Each row of the table is one of 7 crystals of two elements. The columns give the density of states near the Fermi level and Drude plasma energy. These are results of PBEsol calculations in VASP 6.6.1.

| crystal | structure | DOS within 0.2 eV of the Fermi level (states/eV per atom) | Drude plasma energy (eV) |
|---|---|---|---|
| PdIr3 | Cu3Au type | 1.6 | 8.384 |
| IrRu3 | Imm2 | 0.8 | 8.290 |
| NiIr | P4/mmm | 1.2 | 7.265 |
| Co2Rh | CdI2 type | 1.3 | 6.735 |
| Cu2Rh | Immm | 1.1 | 5.581 |
| Al2Co | Cmcm | 0.5 | 4.287 |
| Ni3Si | Cu3Au type | 0.6 | 1.828 |

As a rule, a higher Drude plasma energy goes with a higher density of states near the Fermi level in this table. Compare IrRu3 with Co2Rh. IrRu3 has a Drude plasma energy of 8.290 eV, Co2Rh one of 6.735 eV. Still, IrRu3 has a lower density of states near the Fermi level, with 0.8 states/eV per atom against 1.3 states/eV per atom. No crystal in the table has a density of states near the Fermi level above that of PdIr3, which is 1.6 states/eV per atom. No crystal has one below that of Al2Co, which is 0.5 states/eV per atom. The Drude plasma energy of PdIr3 is 8.384 eV, close to the 8.290 eV of IrRu3. Yet the density of states near the Fermi level of PdIr3 is 1.6 states/eV per atom, while that of IrRu3 is 0.8 states/eV per atom.